Work function and density of states near the Fermi level of films that contain titanium

The following table gives work function and density of states near the Fermi level for 10 films that contain titanium, as calculated by GPAW at the PBEsol level. Input structures: relaxed with PBE.

| crystal | crystal structure | film | work function (eV) | DOS within 0.2 eV of the Fermi level (states/eV per atom) |
|---|---|---|---|---|
| TiAl(110) | P4/mmm | 14.0 Å | 4.10 | 0.99 |
| Zr3TiN2(010) | Amm2 | 3.8 Å | 3.56 | 0.87 |
| TiCu(100) | P4/nmm | 9.4 Å | 3.69 | 0.86 |
| TiS(11-20) | WC type | 11.4 Å | 3.73 | 0.74 |
| TiGa2Co3(110) | – | 12 Å, Ti at the surface | 4.70 | 0.83 |
| TiCoAuMo(110) | P4mm | 9.0 Å | 4.68 | 1.20 |
| HfTiSi4(001) | – | 9 Å, Hf at the surface | 3.68 | 0.59 |
| Ti2Ag(0001) | – | 14 Å, Ag at the surface | 3.92 | 1.01 |
| ZrTiSi2(100) | Pmn2_1 | 5.6 Å | 3.94 | 0.53 |
| TiTaC2(110) | P4/mmm | 8.8 Å | 3.94 | 0.23 |

The largest value of density of states near the Fermi level belongs to TiCoAuMo(110) (1.20 states/eV per atom), the smallest to TiTaC2(110) (0.23 states/eV per atom). The values of work function give no clear indication of density of states near the Fermi level here. Similar work function does not imply similar density of states near the Fermi level: Ti2Ag(0001) has 3.92 eV and 1.01 states/eV per atom, TiTaC2(110) has 3.94 eV and 0.23 states/eV per atom.